This screening covered 11 crystals that contain phosphorus. Their volume per atom, maximum zone-centre phonon frequency without LO shift and estimated Vickers hardness were computed with GFN1-xTB in tblite 0.8.0 and are collected in the table.

| crystal | volume per atom (Å³) | max. phonon at Γ, no LO shift (cm⁻¹) | estimated Vickers hardness (GPa) |
|---|---|---|---|
| B4AsP3 (I-42m) | 12.246 | 763.3 | 20.1 |
| AlP (zinc blende) | 21.499 | 369.4 | 5.7 |
| Al7AsP6 (Cm) | 21.462 | 402.9 | 5.5 |
| Al6AsP5 (C222) | 21.440 | 403.6 | 5.5 |
| Al3Ga3AsP5 (P1) | 21.990 | 394.5 | 5.4 |
| Ga7As3P4 (R3m) | 23.066 | 336.0 | 5.3 |
| Ga3In2P5 (C2) | 23.630 | 353.8 | 5.3 |
| Ga7SbAs5P (R3m) | 24.505 | 315.6 | 4.0 |
| AlGa5As5P (P3m1) | 23.383 | 331.8 | 4.0 |
| In6AsP5 (C222) | 26.830 | 343.2 | 3.6 |
| In4As2PN (I-4) | 24.193 | 396.1 | 2.7 |

There is a general trend for the volume per atom to fall as the estimated Vickers hardness rises, although it does not hold for every crystal. The rule does not hold for every pair. Although AlP has the higher estimated Vickers hardness (5.7 GPa, compared with 5.5 GPa for Al6AsP5), its volume per atom of 21.499 Å³ is larger than the 21.440 Å³ of Al6AsP5. The highest estimated Vickers hardness in the table, 20.1 GPa, is found for B4AsP3. At the other end, In4As2PN has the lowest estimated Vickers hardness, 2.7 GPa. Calculations of this kind do not show whether all of these crystals can be made, and some of them exist only on paper.